Listed below are the density of states near the Fermi level, density, minimum optical phonon frequency and Fermi velocity of 12 crystals that contain hafnium, each of them calculated at the r2SCAN level with VASP 6.6.1.

| crystal | structure | DOS within 0.2 eV of the Fermi level (states/eV per atom) | density (g/cm³) | min. optical phonon at Γ (cm⁻¹) | mean Fermi velocity (×10⁵ m/s) |
|---|---|---|---|---|---|
| ZrHfSi2 | P4/mmm | 0.211 | 6.98 | 99.42 | 4.2 |
| HfNbC2 | P4/mmm | 0.285 | 10.32 | 187.25 | 7.5 |
| HfTaB2 | P4/mmm | 0.298 | 12.26 | 142.39 | 8.3 |
| HfTaN2 | P-6m2 | 0.320 | 14.58 | 110.80 | 4.9 |
| HfWSi | P3m1 | 0.434 | 12.17 | 109.43 | 3.4 |
| ZrHfB2 | P4/mmm | 0.539 | 8.39 | 145.50 | 6.9 |
| Hf2Pd | I4/mmm | 0.579 | 13.39 | 113.12 | 5.0 |
| Hf2Cd | I4/mmm | 0.600 | 12.07 | 88.01 | 3.6 |
| HfAl | P4/mmm | 0.655 | 9.20 | 236.22 | 5.6 |
| LuZrHf2 | Pmm2 | 0.721 | 10.86 | 75.25 | 3.1 |
| YZrHf2 | Pmm2 | 0.766 | 9.07 | 74.02 | 3.0 |
| Hf2Pd | antifluorite | 1.343 | 11.68 | 135.17 | 2.9 |

Of all the crystals listed, HfAl shows the highest minimum optical phonon frequency (236.22 cm⁻¹), while the lowest minimum optical phonon frequency belongs to YZrHf2 (74.02 cm⁻¹). The minimum optical phonon frequency and the Fermi velocity broadly move together in this set, so that crystals with a higher minimum optical phonon frequency mostly show a higher Fermi velocity as well. An exception can be seen in Hf2Pd (antifluorite) compared with ZrHfSi2, since Hf2Pd (antifluorite) has a higher minimum optical phonon frequency (135.17 cm⁻¹ as opposed to 99.42 cm⁻¹) but a lower Fermi velocity (2.9 ×10⁵ m/s as opposed to 4.2 ×10⁵ m/s). Averaging the minimum optical phonon frequency separately gives 98.55 cm⁻¹ for the 4 crystals that contain zirconium and 140.30 cm⁻¹ for the rest of the table.